Below are 14 crystals of three elements. Their formation energy, bulk modulus, band gap and longitudinal speed of sound come from PBEsol calculations carried out in Quantum ESPRESSO 7.5.

| crystal | structure | formation energy (eV/atom) | bulk modulus (GPa) | band gap (eV) | longitudinal speed of sound (km/s) |
|---|---|---|---|---|---|
| NaLi3H4 | Pm-3m | −0.339 | 33 | 3.26 | 8.641 |
| Na7LiS4 | P-43m | −1.085 | 31 | 2.53 | 5.337 |
| CaZn3O4 | P-43m | −1.788 | 126 | 1.47 | 5.812 |
| BaAl2Te4 | I422 | −0.853 | 26 | 1.34 | 3.096 |
| Sr3PbSe4 | Pm-3m | −1.689 | 47 | 1.27 | 3.885 |
| LiNbS3 | R-3 | −1.036 | 40 | 0.91 | 4.589 |
| LiYTe2 | R-3m | −1.311 | 36 | 0.70 | 3.530 |
| LiAgTe | half-Heusler | −0.529 | 46 | 0.68 | 3.387 |
| NiIrSi2 | Pmc2_1 | −0.657 | 203 | 0.00 | 5.582 |
| LaAl3Ag2 | P6/mmm | −0.415 | 93 | 0.00 | 5.162 |
| ScPb3Se4 | Pm-3m | −0.677 | 59 | 0.00 | 3.434 |
| TiMoN2 | Imm2 | −1.269 | 342 | 0.00 | 9.565 |
| Nb6C5N | P-31m | −0.686 | 319 | 0.00 | 7.975 |
| Y3InAg2 | P-3m1 | −0.425 | 71 | 0.00 | 3.909 |

Of all entries, TiMoN2 has the highest bulk modulus (342 GPa) and BaAl2Te4 has the lowest (26 GPa). Comparing any two crystals, the one with the larger band gap usually has the lower bulk modulus. The tendency does not hold for CaZn3O4 and LiAgTe. Although CaZn3O4 has the larger band gap, 1.47 eV compared with 0.68 eV, its bulk modulus of 126 GPa is higher than the 46 GPa of LiAgTe.